For 14 crystals that contain oxygen, we report the band gaps as obtained from calculations with rev-vdW-DF2, run in CP2K. The crystal structures used here had already been relaxed with PBEsol before these calculations were run. The column with the mean atomic mass is taken from the formula of each crystal rather than from the calculations.

| crystal | structure | mean atomic mass (u) | band gap (eV) |
|---|---|---|---|
| WBi2O6 | Cmce | 78 | 0.67 |
| Bi2TeO6 | Cmce | 71 | 1.25 |
| Mg2Zn3CdO6 | P3m1 | 38 | 1.34 |
| Ba3ZrSn2O9 | P4/mmm | 59 | 1.40 |
| Ta2NbSbO10 | Pm | 53 | 1.78 |
| Ba2ZnMoO6 | Fm-3m | 53 | 2.24 |
| ScAlGaInO6 | R3 | 35 | 3.08 |
| Ta2O5 | C2/m | 63 | 3.22 |
| LiTaO3 | R3c | 47 | 3.86 |
| ZrHf2SiO8 | I-4m2 | 50 | 4.22 |
| Mg2TiO4 | spinel | 23 | 4.54 |
| YScSi2O7 | C2 | 27 | 4.74 |
| Y2Si2O7 | C2/m | 31 | 4.82 |
| YAlO3 | R-3c | 33 | 5.14 |

- The band gap ranges from 0.67 eV for WBi2O6 up to 5.14 eV for YAlO3.
- In general, the mean atomic mass runs against the band gap: where the band gap is larger, the mean atomic mass is usually lower.
- Set against Mg2Zn3CdO6, Ta2O5 breaks the pattern: with 3.22 eV its band gap is larger than the 1.34 eV of Mg2Zn3CdO6, but with 63 u its mean atomic mass is higher than the 38 u of Mg2Zn3CdO6.
- For the 3 crystals that contain yttrium, the mean band gap comes to 4.90 eV, against 2.51 eV for the other entries.